# Crystals of space group Pm compared by mean nearest-neighbour distance, transverse speed of sound and maximum zone-centre phonon frequency without LO shift

For 11 crystals of space group Pm, the mean nearest-neighbour distance, transverse speed of sound and maximum zone-centre phonon frequency without LO shift were computed at the PBEsol level with VASP. The table gives the results.

| crystal | mean nearest-neighbour distance (Å) | transverse speed of sound (km/s) | max. phonon at Γ, no LO shift (cm⁻¹) |
|---|---|---|---|
| Al3BAs2P2 | 2.22 | 3.944 | 649.8 |
| GaAl3N4 | 1.90 | 5.382 | 727.0 |
| Al3GaSb4 | 2.66 | 2.513 | 317.3 |
| TaNbV2O10 | 1.82 | 3.116 | 980.5 |
| MgBe3O4 | 1.67 | 5.494 | 898.5 |
| AlGa2In3P6 | 2.40 | 3.069 | 429.7 |
| YAl2GaN4 | 1.93 | 3.776 | 731.2 |
| Bi3Sb | 3.02 | 1.346 | 117.7 |
| Mg2ZnCdO4 | 1.99 | 2.743 | 583.2 |
| GaAl3As4 | 2.45 | 3.088 | 359.5 |
| Cd3HgTe3S | 2.67 | 1.470 | 260.5 |

MgBe3O4 reaches the highest transverse speed of sound in the table (5.494 km/s), while Bi3Sb has the lowest (1.346 km/s). The table shows a tendency for the mean nearest-neighbour distance to drop as the transverse speed of sound rises. An exception appears between Al3BAs2P2 (transverse speed of sound 3.944 km/s, mean nearest-neighbour distance 2.22 Å) and TaNbV2O10 (transverse speed of sound 3.116 km/s, mean nearest-neighbour distance 1.82 Å). The transverse speed of sound is higher for Al3BAs2P2, but its mean nearest-neighbour distance is larger. TaNbV2O10 and AlGa2In3P6 have nearly the same transverse speed of sound, 3.116 km/s and 3.069 km/s, but clearly different mean nearest-neighbour distances, 1.82 Å and 2.40 Å.

These results say nothing about whether every crystal here can be made. Some of them exist only on paper.